The band gap and effective electron mass of crystals that contain silicon from calculation

The band gap and effective electron mass reported here for 11 crystals that contain silicon are calculated values. I obtained them with PBEsol, as implemented in VASP, and list them in the table.

```
crystal              band gap (eV)  electron mass (mₑ)
Cs2SiS4 (C2/m)               2.638               2.988
Hf2TiSi3O12 (P2)             4.348               2.442
SiO2 (Imma)                  5.485               0.618
Li2SiSnCO7 (P2_1/m)          3.323               0.611
Zr3SiGe2N8 (Pm)              1.985               0.570
K3AuSi4 (Pmmn)               0.712               0.570
K2Si2O5 (I4_1/a)             4.479               0.516
SiC2N4 (I-42d)               2.460               0.506
BaHg2Si2Se7 (Pc)             1.062               0.252
SiGeSn2O8 (P-1)              1.525               0.236
SrCaSi (Pnma)                0.347               0.184
```

As a rule, though not without exception, a crystal with a larger band gap also has a larger effective electron mass here. This does not hold for K2Si2O5 and Cs2SiS4. Although K2Si2O5 has the larger band gap (4.479 eV against 2.638 eV), its effective electron mass (0.516 mₑ) is smaller than that of Cs2SiS4 (2.988 mₑ). In this set, the effective electron mass is largest for Cs2SiS4 and smallest for SrCaSi, at 2.988 mₑ and 0.184 mₑ respectively.

These calculations leave open whether each crystal can be made. Some of the structures exist only on paper.